## Formation energy and density of states near the Fermi level of crystals of space group Cm that contain gallium

The formation energy and density of states near the Fermi level of 7 crystals of space group Cm that contain gallium follow. They were calculated with VASP, using PBEsol.

```
crystal     formation energy (eV/atom)  DOS within 0.2 eV of the Fermi level (states/eV per atom)
GaBPN                          −0.1836                                                        0.1
Al2Ga2SbN3                     −0.4260                                                        0.2
Al2GaSbN2                      −0.5148                                                        0.2
Ga3BSb3N                        0.1434                                                        0.3
GaBSbN3                        −0.0740                                                        0.2
Ga2Pb2Te5                      −0.1768                                                        0.2
AlGa                            0.0197                                                        0.4
```

- Ga3BSb3N has the highest formation energy in the table, 0.1434 eV/atom. Al2GaSbN2 has the lowest formation energy, −0.5148 eV/atom.
- The density of states near the Fermi level and the formation energy tend to rise together. A higher density of states near the Fermi level usually comes with a higher formation energy.
- An exception: Al2GaSbN2 has a higher density of states near the Fermi level than GaBPN (0.2 states/eV per atom against 0.1 states/eV per atom). Its formation energy is lower all the same (−0.5148 eV/atom against −0.1836 eV/atom).
- For the 3 crystals that contain boron, the formation energy averages −0.0381 eV/atom. The remaining crystals average −0.2745 eV/atom.